## Crystals that contain tin: density, volume per atom and formation energy

The table lists the density, volume per atom and formation energy of 8 crystals that contain tin, which we calculate with PET-MAD-S 1.6 in UPET. We take the mean atomic mass from the formula, so it does not depend on the calculations. These calculations do not establish that every crystal listed can be synthesised. Some are known only as theoretical structures.

| crystal | structure | mean atomic mass (u) | density (g/cm³) | volume per atom (Å³) | formation energy (eV/atom) |
|---|---|---|---|---|---|
| Mg6SiGeSn | Imm2 | 40.6 | 3.0 | 22.724 | −0.26 |
| Si4Ge3Sn | R3m | 56.1 | 4.1 | 22.803 | 0.07 |
| MgZnSnSe4 | Aem2 | 74.9 | 4.6 | 27.199 | −0.82 |
| ScInSn | half-Heusler | 92.8 | 5.9 | 26.320 | −0.01 |
| Zn2Cd2SnTe5 | Cc | 111.2 | 5.5 | 33.612 | −0.44 |
| InSn2 | P2 | 117.4 | 7.1 | 27.368 | 0.09 |
| Sn3Sb5 | P4mm | 120.6 | 6.5 | 30.591 | 0.04 |
| SnPb3Te2Se2 | I4/mmm | 144.2 | 7.5 | 31.963 | −0.50 |

The data show a broad trend in which the density is higher where the mean atomic mass is higher. Zn2Cd2SnTe5 departs from this trend: its mean atomic mass is higher than that of ScInSn (111.2 u against 92.8 u), yet its density is lower (5.5 g/cm³ against 5.9 g/cm³). ScInSn has the lighter atoms, yet Zn2Cd2SnTe5 has the lower density. This follows from the volumes per atom, 33.612 Å³ for Zn2Cd2SnTe5 and 26.320 Å³ for ScInSn: dividing mass by volume per atom gives the lower density for Zn2Cd2SnTe5.